### Density of states near the Fermi level and defect formation energy of nitrogen interstitials in crystals that contain gold

We calculated density of states near the Fermi level and defect formation energy for 7 nitrogen interstitials in crystals that contain gold. All values come from PBEsol calculations carried out in VASP 6.6.1.

```
crystal      crystal structure                                                                      defect  DOS within 0.4 eV of the Fermi level (states/eV per atom)  defect formation energy (eV)
SrAuSi3                   I4mm  N interstitial, +0.75% biaxial strain in the (001) plane, cell of 26 atoms                                                       0.28                        -0.244
Cu3Au5                  I4/mmm                                            N interstitial, cell of 33 atoms                                                       0.31                         2.689
Au                         fcc                                            N interstitial, cell of 28 atoms                                                       0.32                         4.335
Au5Sb                      R32                                            N interstitial, cell of 25 atoms                                                       0.32                         2.916
Cu2AuSn3                  C2/m                                            N interstitial, cell of 25 atoms                                                       0.35                         2.184
La2AuPt3Si4               Amm2                                            N interstitial, cell of 31 atoms                                                       0.39                         0.107
AuSn4                     C2/c                                            N interstitial, cell of 31 atoms                                                       0.40                         1.090
```

The highest density of states near the Fermi level in the table belongs to the N interstitial in AuSn4 (0.40 states/eV per atom), the lowest to the N interstitial in SrAuSi3 (0.28 states/eV per atom). No clear connection between defect formation energy and density of states near the Fermi level can be seen among these crystals.

The defect energies are given for neutral defects, with atoms exchanged with the pure elements.